This table records the maximum atomic spin moment and gap between filled and empty levels calculated for 12 point defects in crystals that contain nitrogen. CP2K was used with PBE+D3(BJ) throughout. The geometries used here came from an earlier relaxation with PBE.

| crystal | crystal structure | defect | max. spin moment of an atom (μB) | gap between filled and empty levels (eV) |
|---|---|---|---|---|
| AlIn3N4 | Pm | In vacancy (site 2 of 3), cell of 31 atoms | 0.8 | 0.22 |
| Al3NO3 | R-3m | C-doped, cell of 28 atoms | 0.7 | 0.00 |
| Si2N2O | Cmc2_1 | B-doped, cell of 30 atoms | 0.3 | 0.04 |
| Si2GeN4 | P2_1/m | C-doped, cell of 28 atoms | 0.8 | 0.74 |
| Mg4Si3SnN8 | C2 | Mg vacancy (site 3 of 3), cell of 31 atoms | 0.5 | 0.00 |
| NaH2N | Fddd | C-doped, cell of 32 atoms | 0.9 | 1.43 |
| Si3Ge3N8 | R3 | N vacancy (next to 3 Si), cell of 27 atoms | 0.3 | 0.00 |
| B5AsP2N2 | Cm | As vacancy, cell of 39 atoms | 0.7 | 0.07 |
| Na3BN2 | P2_1/c | Si-doped, cell of 24 atoms | 0.6 | 0.00 |
| GaN | zinc blende | Ga vacancy, cell of 31 atoms | 0.7 | 0.44 |
| Si3N4 | I-43d | In-doped, cell of 28 atoms | 0.1 | 0.00 |
| ZnSiN2 | Pna2_1 | Bi-doped, cell of 32 atoms | 0.3 | 0.10 |

The maximum atomic spin moment tended to follow the gap between filled and empty levels. Crystals whose gap between filled and empty levels was larger generally showed a larger maximum atomic spin moment. The tendency did not hold for Bi-doped ZnSiN2 and C-doped Al3NO3. Bi-doped ZnSiN2 had a gap between filled and empty levels of 0.10 eV and a maximum atomic spin moment of 0.3 μB, while C-doped Al3NO3 had 0.00 eV and 0.7 μB, so the larger gap between filled and empty levels came with the smaller maximum atomic spin moment.